Table of outward shift of the neighbours, maximum shift of a host atom and density of states near the Fermi level for point defects in crystals that contain zirconium

The table lists the outward shift of the neighbours, maximum shift of a host atom and density of states near the Fermi level of 15 point defects in crystals that contain zirconium. All values were calculated with r2SCAN in VASP.

```
crystal,crystal structure,defect,mean outward shift of neighbours (Å),max. shift of a host atom (Å),DOS within 0.4 eV of the Fermi level (states/eV per atom)
Zr3MoC4,R-3m,"Mo-on-Zr antisite (site 1 of 2), cell of 32 atoms",-0.09,0.247,0.257
ZrV2,cubic Laves,"V-on-Zr antisite, cell of 24 atoms",-0.09,0.110,1.840
ZrNbC2,R-3m,"Nb-on-Zr antisite, cell of 28 atoms",-0.04,0.042,0.307
ZrRuP,P-62m,"Zr vacancy, cell of 26 atoms",-0.02,0.388,0.440
ZrMo2,cubic Laves,"Mo-on-Zr antisite, cell of 24 atoms",-0.02,0.026,0.610
Zr2Ir,I4/mcm,"Ir vacancy, cell of 23 atoms",-0.01,0.060,1.086
Zr4Co7Ge6,Im-3m,"Co vacancy (6-fold site), cell of 33 atoms",0.02,0.015,0.505
ZrHfTiN3,P3m1,"Zr-on-Hf antisite, cell of 24 atoms",0.04,0.039,0.338
Zr4N3,R3m,"N vacancy (site 1 of 3), cell of 27 atoms",0.04,0.078,0.482
Zr2Hf2C3N,R-3m,"N vacancy, cell of 31 atoms",0.04,0.050,0.173
ZrW2,cubic Laves,"Zr-on-W antisite, cell of 24 atoms",0.05,0.057,0.526
Zr2Ga,I4/mcm,"Zr-on-Ga antisite, cell of 24 atoms",0.06,0.065,0.834
Zr3Hf2CN4,R3m,"N vacancy (site 2 of 4), cell of 29 atoms",0.06,0.081,0.286
ZrN,rock salt,"Zr vacancy, cell of 31 atoms",0.07,0.071,0.313
ZrCr2,cubic Laves,"Zr-on-Cr antisite, cell of 24 atoms",0.13,0.131,0.849
```

No crystal in the table has a density of states near the Fermi level above that of the V-on-Zr antisite in ZrV2, which is 1.840 states/eV per atom. None has a density of states near the Fermi level below that of the N vacancy in Zr2Hf2C3N, which is 0.173 states/eV per atom. In this table, the density of states near the Fermi level and the maximum shift of a host atom show no clear relation. The 4 crystals that contain carbon have a mean density of states near the Fermi level of 0.256 states/eV per atom. The remaining crystals have a mean of 0.711 states/eV per atom.